## Computed band gap, ionisation energy and electron affinity of films with (010) faces

Each row is one of 8 films with (010) faces. The columns hold the band gap, ionisation energy and electron affinity. We calculated them in CP2K with PBE. We did not relax the structures with the same method. That step was done with PBEsol.

```
crystal          crystal structure              film  band gap (eV)  ionisation energy (eV)  electron affinity (eV)
HfTiO4(010)                     Pc            14.2 Å            2.7                   7.493                    4.82
BaCSNCl(010)                P2_1/m             4.6 Å            4.2                   6.463                    2.31
Al5As3P2(010)                   Cm             4.0 Å            2.1                   5.742                    3.68
Ta2O5(010)                    Pmmn            13.0 Å            1.0                   5.565                    4.60
La2MgTiO6(010)              P2_1/c             5.6 Å            3.3                   5.186                    1.87
MnCd2S3(010)                  Imm2            12.1 Å            0.8                   5.151                    4.35
ScGe2SbTe5(010)                 Cm             5.9 Å            1.0                   4.682                    3.69
SiGe5(010)                    Imm2  18.0 Å, H-capped            0.6                   4.385                    3.79
```

- Crystals with a higher ionisation energy tend to have a larger band gap as well.
- Compare Al5As3P2(010) with La2MgTiO6(010). The ionisation energy is 5.742 eV for Al5As3P2(010) and 5.186 eV for La2MgTiO6(010). By the tendency, you would expect the opposite of what we find: the band gap of Al5As3P2(010) is smaller, 2.1 eV against 3.3 eV.
- The highest ionisation energy belongs to HfTiO4(010) (7.493 eV). The lowest ionisation energy belongs to SiGe5(010) (4.385 eV).